The table lists the mean nearest-neighbour distance and surface energy of 10 films with (111) faces. All values were calculated with PBE in VASP.

| crystal | crystal structure | film | mean nearest-neighbour distance (Å) | surface energy (J/m²) |
|---|---|---|---|---|
| TeS3(111) | Im-3m | 8.0 Å | 2.469 | 0.020 |
| Co3Ag(111) | Cu3Au type | 6.4 Å | 2.469 | 1.389 |
| Mo(111) | bcc | 4.5 Å | 2.469 | 2.966 |
| Al2Pd(111) | antifluorite | 6.9 Å | 2.512 | 1.132 |
| PbF2(111) | fluorite | 3.5 Å | 2.581 | 0.290 |
| Cu3Pt(111) | Cu3Au type | 10.8 Å | 2.612 | 1.356 |
| HfIr3(111) | Cu3Au type | 4.6 Å | 2.686 | 2.325 |
| Cs2TaCl6(111) | Fm-3m | 12.3 Å | 2.706 | 0.058 |
| Mg2Sn(111) | antifluorite | 11.8 Å | 2.891 | 0.439 |
| Au(111) | fcc | 9.4 Å | 2.929 | 0.734 |

Knowing the mean nearest-neighbour distance of a crystal in this table says little about its surface energy. Mo(111) has the highest surface energy in the table, at 2.966 J/m². TeS3(111) has the lowest, at 0.020 J/m².